Here are calculated values for 10 crystals that contain caesium, covering band gaps, obtained with PBEsol using PySCF 2.15.1. The geometries used here come from an earlier relaxation with PBE. The mean atomic mass in the table is not a calculated result but follows directly from the formula.

| crystal | band gap (eV) | mean atomic mass (u) |
|---|---|---|
| CsNbO3 (Amm2) | 3.70 | 54.76 |
| Cs2GeCl6 (Fm-3m) | 2.13 | 61.24 |
| Cs2PtCl6 (Fm-3m) | 1.95 | 74.84 |
| Cs2ZnCdBr3Cl3 (P3m1) | 3.12 | 78.97 |
| Cs2InTlCl6 (Fm-3m) | 2.35 | 79.77 |
| CsRbBr8 (Pc) | 1.97 | 85.76 |
| CsTlCl3 (Fm-3m) | 0.94 | 88.73 |
| CsPbCl3 (cubic perovskite) | 1.95 | 89.29 |
| CsGeI2Br (Pmmm) | 1.65 | 107.85 |
| CsPbI3 (cubic perovskite) | 1.32 | 144.16 |

The band gap is largest for CsNbO3, at 3.70 eV, and smallest for CsTlCl3, at 0.94 eV. Crystals with a larger band gap tend to have a lower mean atomic mass, though the trend is not strict. The trend breaks for Cs2ZnCdBr3Cl3 relative to Cs2GeCl6, where a larger band gap (3.12 eV rather than 2.13 eV) comes with a mean atomic mass that is higher, namely 78.97 u rather than 61.24 u.